The table below lists the maximum atomic spin moment and maximum gap near the Fermi level of 18 point defects in crystals that contain nitrogen, calculated with PBE+D3(BJ) in CP2K. Before these calculations, the structures had been relaxed with PBE.

| crystal | crystal structure | defect | max. spin moment of an atom (μB) | max. gap near the Fermi level (eV) |
|---|---|---|---|---|
| AlN | – | Al vacancy, sheet, cell of 31 atoms | 0.9 | 1.819 |
| NaH2N | Fddd | C-doped, cell of 32 atoms | 0.9 | 1.427 |
| Ge3N4 | P31c | C-doped, cell of 28 atoms | 0.8 | 1.155 |
| Si3N4 | P31c | C-doped, cell of 28 atoms | 0.8 | 3.115 |
| AlIn3N4 | Pm | In vacancy (site 2 of 3), cell of 31 atoms | 0.8 | 0.221 |
| AlB2N3 | Cmc2_1 | N interstitial, cell of 49 atoms | 0.7 | 3.017 |
| Ga3AlN4 | P-43m | Ga vacancy, cell of 31 atoms | 0.7 | 1.260 |
| B5AsP2N2 | Cm | As vacancy, cell of 39 atoms | 0.7 | 0.440 |
| Na3BN2 | P2_1/c | Si-doped, cell of 24 atoms | 0.6 | 0.669 |
| Si5GeN8 | Pm | N vacancy (site 1 of 8), cell of 27 atoms | 0.5 | 1.318 |
| Mg4Si3SnN8 | C2 | Mg vacancy (site 3 of 3), cell of 31 atoms | 0.5 | 1.857 |
| Si3Ge3N8 | P31c | Sb-doped, cell of 28 atoms | 0.4 | 1.289 |
| SiGe5N8 | Pm | N vacancy (site 1 of 8), cell of 27 atoms | 0.3 | 1.082 |
| GaN | wurtzite | Ga interstitial, cell of 37 atoms | 0.3 | 0.929 |
| Si2N2O | Cmc2_1 | Bi-doped, cell of 30 atoms | 0.3 | 2.805 |
| ZnSiN2 | Pna2_1 | Bi-doped, cell of 32 atoms | 0.3 | 1.271 |
| AlGa2N3 | P6_3mc | Pb-doped, cell of 36 atoms | 0.3 | 1.163 |
| Si2GeN4 | Pm | Si vacancy (site 4 of 4), cell of 27 atoms | 0.0 | 3.122 |

We see no clear connection between the maximum atomic spin moment and the maximum gap near the Fermi level among these crystals. The maximum gap near the Fermi level ranges from 0.221 eV for the In vacancy in AlIn3N4 to 3.122 eV for the Si vacancy in Si2GeN4.